**Crystals of three elements: formation energy and density of states near the Fermi level**

Using VASP with PBEsol, the formation energy and density of states near the Fermi level were calculated for 12 crystals of three elements, and the results are collected below.

| crystal | structure | formation energy (eV/atom) | DOS within 0.2 eV of the Fermi level (states/eV per atom) |
|---|---|---|---|
| Zr4MoN5 | R-3m | −1.63 | 0.436 |
| TiNbIr6 | P-6m2 | −0.66 | 0.552 |
| NaAuO2 | P-3m1 | −0.43 | 0.642 |
| Al6WMo | P4/mmm | −0.17 | 0.755 |
| Ag4TeSe5 | I4/m | −0.05 | 0.474 |
| Ta3InC | Pm-3m | −0.04 | 1.355 |
| In4Ag3Sb | Pm | 0.02 | 0.367 |
| GaSbP2 | P3m1 | 0.03 | 0.371 |
| Zn4Bi3Sb | P-6m2 | 0.11 | 0.364 |
| CoAu2Rh | C2/m | 0.27 | 1.264 |
| Ag2PtIr | P4/mmm | 0.33 | 1.189 |
| ZnSnB4 | Pmmm | 0.48 | 0.224 |

In terms of density of states near the Fermi level, Ta3InC (1.355 states/eV per atom) and ZnSnB4 (0.224 states/eV per atom) mark the two ends of the range. The density of states near the Fermi level and the formation energy of these crystals do not appear to be related in any systematic way. For the 3 crystals that contain antimony, the density of states near the Fermi level averages 0.367 states/eV per atom. The remaining crystals average 0.766 states/eV per atom.